Computed volume per atom, minimum direct gap and effective electron mass of selected crystals of space group P-6m2

The volume per atom, minimum direct gap and effective electron mass shown for the following 8 crystals of space group P-6m2 were obtained by calculation, with PBE as the method and SIESTA 5.4.2 as the code.

```
crystal    volume per atom (Å³)  minimum direct gap (eV)  electron mass (mₑ)
Na2Be3S4                 20.223                    2.400                 0.6
NaZnCO3F                 11.766                    2.023                 0.4
Y2MgS4                   28.305                    1.856                 0.8
KCdCO3F                  14.621                    1.852                 0.4
La2Se2S                  35.200                    1.487                 0.7
Mg3Te2Se                 25.626                    1.065                 0.3
Y2MgTe4                  40.491                    1.026                 0.9
K2Be2BiAs                26.054                    0.449                 0.4
```

Of all entries, NaZnCO3F shows the smallest volume per atom, 11.766 Å³, while Y2MgTe4 shows the largest, 40.491 Å³. In most cases, a crystal whose effective electron mass is larger also has a larger volume per atom. For Na2Be3S4 and K2Be2BiAs, the relation is reversed. The effective electron mass of Na2Be3S4 is larger (0.6 mₑ against 0.4 mₑ), but its volume per atom is smaller (20.223 Å³ against 26.054 Å³). A further case is NaZnCO3F compared with Mg3Te2Se. Although NaZnCO3F has the larger effective electron mass (0.4 mₑ versus 0.3 mₑ), its volume per atom is smaller, at 11.766 Å³ versus 25.626 Å³.